## Density and mean nearest-neighbour distance of crystals of space group Pmmm

The table lists the density and mean nearest-neighbour distance of 13 crystals of space group Pmmm, calculated with SevenNet-0 in SevenNet. Mean atomic masses need no calculation of the kind above. They are read off the chemical formula.

```
crystal      density (g/cm³)  mean atomic mass (u)  mean nearest-neighbour distance (Å)
ScHfGa4                  7.8                 83.72                               2.6462
Sr2Zr2Se3O3              4.9                 64.26                               2.4830
BaSrZrRuO6               6.1                 51.32                               2.2084
Sr2Zr2Te3O3              5.2                 78.85                               2.5855
InSnIO3                  6.4                 68.07                               2.2331
Ni2AuIr                 15.7                126.64                               2.5956
BaSrCoNiO5               5.8                 46.95                               2.0579
Sn4TeSeS2                5.6                 93.19                               2.9917
MgTiB4                   3.6                 19.24                               1.9745
Co2NiPt                 12.7                 92.91                               2.4697
TaVW2                   15.5                149.89                               2.7196
Mn2Fe4CoNi               8.0                 56.36                               2.4560
Sr2Zr2S3O3               4.2                 50.19                               2.4245
```

Compared pair by pair, the crystal whose mean nearest-neighbour distance is larger usually has the higher mean atomic mass too. Sr2Zr2Te3O3 and Co2NiPt go against this tendency. Sr2Zr2Te3O3 has the larger mean nearest-neighbour distance (2.5855 Å against 2.4697 Å), yet its mean atomic mass is lower: 78.85 u against 92.91 u. The mean nearest-neighbour distance increases at every step of the series Sr2Zr2S3O3 2.4245 Å, Sr2Zr2Se3O3 2.4830 Å, Sr2Zr2Te3O3 2.5855 Å, where only one element changes down a group.